Ionisation energy and minimum direct gap for a set of films that contain oxygen

The table below lists the ionisation energy and minimum direct gap of 7 films that contain oxygen, calculated with PBE in VASP 6.6.1. Before these calculations, the structures had been relaxed with PBEsol.

\begin{tabular}{lrrrr}
\hline
crystal & crystal structure & film & ionisation energy (eV) & minimum direct gap (eV) \\
\hline
BeO(110) & P4\_2/mnm & 4.9 Å & 7.226 & 5.128 \\
Sc2O3(0001) & P-3m1 & 5.5 Å & 7.044 & 3.977 \\
ScTaO4(001) & C2/m & 19.5 Å & 6.674 & 3.668 \\
GaInO3(10-11) & R-3 & 8.6 Å & 6.397 & 1.244 \\
ScZnAlO4(11-20) & R3m & 4.9 Å & 5.830 & 2.485 \\
Ag8SeO3(111) & – & 11 Å, Se at the surface & 5.042 & 0.667 \\
NaAgO(110) & half-Heusler & 5.9 Å & 3.708 & 0.406 \\
\hline
\end{tabular}

At the top of the range in ionisation energy sits BeO(110) with 7.226 eV, and at the bottom NaAgO(110) with 3.708 eV. In most cases, the crystal with the larger minimum direct gap also has the higher ionisation energy. An example that does not fit is ScZnAlO4(11-20), whose minimum direct gap (2.485 eV) is larger than that of GaInO3(10-11) (1.244 eV), although its ionisation energy (5.830 eV) is lower than that of GaInO3(10-11) (6.397 eV).